**Calculated ionisation energy, electron affinity and band gap: films that contain selenium**

The table below collects the ionisation energy, electron affinity and band gap for 11 films that contain selenium, computed with r2SCAN in VASP. Before any of these calculations, the crystal structures had been relaxed with PBEsol, which is another method.

```
crystal            crystal structure    film  ionisation energy (eV)  electron affinity (eV)  band gap (eV)
MgSe(11-20)                 wurtzite   4.2 Å                   6.706                   3.009          3.697
Zn3Cd2SeS4(11-20)                R3m   4.0 Å                   6.205                   3.443          2.763
Cd5TeSe2S2(100)                 Imm2   6.4 Å                   5.876                   3.849          2.026
GeSe2(110)                     I-42d   8.2 Å                   6.309                   4.561          1.748
GeSb2Se4(11-20)                 R-3m   3.9 Å                   5.436                   3.956          1.481
Sb2TeSeS(010)                 P2_1/m   8.1 Å                   5.159                   3.749          1.410
TeSe5(100)                        C2  21.1 Å                   5.667                   5.063          0.605
Sn4Pb2Te3Se3(110)               P2/m   3.8 Å                   4.584                   4.062          0.522
NaCuSe(100)                   P4/nmm  10.1 Å                   3.536                   3.038          0.498
OsSe2(001)                      Pa-3   8.9 Å                   4.910                   4.509          0.401
SnPbSeS(11-20)                   R3m   6.3 Å                   4.292                   3.895          0.397
```

Most of the time, the crystal with the higher ionisation energy is also the one with the larger band gap. One exception is GeSe2(110) against Zn3Cd2SeS4(11-20): GeSe2(110) has the higher ionisation energy (6.309 eV against 6.205 eV), yet its band gap is smaller, 1.748 eV against 2.763 eV. Of all the crystals here, MgSe(11-20) gives the largest band gap, 3.697 eV, and SnPbSeS(11-20) the smallest band gap, 0.397 eV.